## Computed minimum direct gap and ionisation energy in films with (100) faces that contain oxygen

The values in this table were calculated, not taken from elsewhere: minimum direct gap and ionisation energy for 8 films with (100) faces that contain oxygen, from HSE06@PBE runs in GPAW 26.7.0. Before these runs, the structures had already been relaxed with r2SCAN.

| crystal | crystal structure | film | minimum direct gap (eV) | ionisation energy (eV) |
|---|---|---|---|---|
| ZrSiGe2O8(100) | Cmmm | 9.3 Å | 2.734 | 8.126 |
| SnO2(100) | rutile | 12.1 Å | 3.104 | 9.294 |
| HfSnO4(100) | Cmmm | 16.9 Å | 3.214 | 8.594 |
| HfO2(100) | P4_2/nmc | 5.3 Å | 4.248 | 5.877 |
| NaNO2(100) | Imm2 | 8.9 Å | 4.391 | 6.718 |
| Sr2MgWO6(100) | I4/m | 5.5 Å | 4.639 | 6.063 |
| SiO2(100) | rutile | 8.4 Å | 6.743 | 10.014 |
| CaSO4(100) | Cmcm | 3.5 Å | 6.827 | 8.434 |

In this table the minimum direct gap and the ionisation energy showed no clear relation. In terms of ionisation energy, SiO2(100) was at the top with 10.014 eV and HfO2(100) at the bottom with 5.877 eV.